### The minimum optical phonon frequency and Drude plasma energy of crystals that contain sodium

For 8 crystals that contain sodium, the minimum optical phonon frequency and Drude plasma energy were calculated with r2SCAN using the unnamed code, and the results are collected in the following table.

| crystal | structure | min. optical phonon at Γ (cm⁻¹) | Drude plasma energy (eV) |
|---|---|---|---|
| NaIn | Fd-3m | 105.1 | 2.9 |
| NaZnGe | P4/nmm | 90.1 | 5.0 |
| NaCdSi | P4/nmm | 82.9 | 4.6 |
| NaAg2 | cubic Laves | 61.3 | 6.1 |
| NaSiSn | P4/nmm | 58.7 | 5.3 |
| NaAu2 | cubic Laves | 57.1 | 5.8 |
| Na2Zn | I4/mcm | 56.7 | 5.0 |
| NaIn2 | cubic Laves | 33.3 | 6.3 |

The values of minimum optical phonon frequency span the interval between NaIn2, at 33.3 cm⁻¹, and NaIn, at 105.1 cm⁻¹. As a rule, though not without exceptions, the crystals whose Drude plasma energy is higher are those whose minimum optical phonon frequency is lower. Not every pair follows this rule. With 6.1 eV against 5.0 eV, NaAg2 has a higher Drude plasma energy than Na2Zn, but its minimum optical phonon frequency is higher: 61.3 cm⁻¹ compared with 56.7 cm⁻¹.